The table below gathers 8 films with (001) faces that contain silicon and gives their mean nearest-neighbour distance and work function, all calculated with PBEsol in Quantum ESPRESSO 7.5.

| crystal | crystal structure | film | mean nearest-neighbour distance (Å) | work function (eV) |
|---|---|---|---|---|
| NiSi(001) | Pnma | 5.5 Å | 2.23 | 4.3 |
| CrMoSi2(001) | P2_1 | 9.4 Å | 2.40 | 4.2 |
| NbSi2(001) | I4/mmm | 4.1 Å | 2.49 | 4.4 |
| In2Si13(001) | – | 10 Å, In at the surface | 2.49 | 4.0 |
| NbWSi4(001) | – | 12 Å, Si at the surface | 2.55 | 4.3 |
| ScSi(001) | Cmcm | 9.1 Å | 2.56 | 3.8 |
| Nb3Al4W3Si8(001) | – | 12 Å, Al at the surface | 2.62 | 3.3 |
| La3ZrSi4(001) | – | 12 Å, Zr at the surface | 2.74 | 3.9 |

The largest mean nearest-neighbour distance in the table belongs to La3ZrSi4(001), at 2.74 Å, while NiSi(001) sits at the other end with 2.23 Å. As a rule, crystals with a larger work function here have a smaller mean nearest-neighbour distance, though the pattern is not without exceptions. Not every crystal follows suit. Although NbSi2(001) exceeds NiSi(001) in work function, with 4.4 eV against 4.3 eV, its mean nearest-neighbour distance of 2.49 Å is larger than that of NiSi(001), which is 2.23 Å.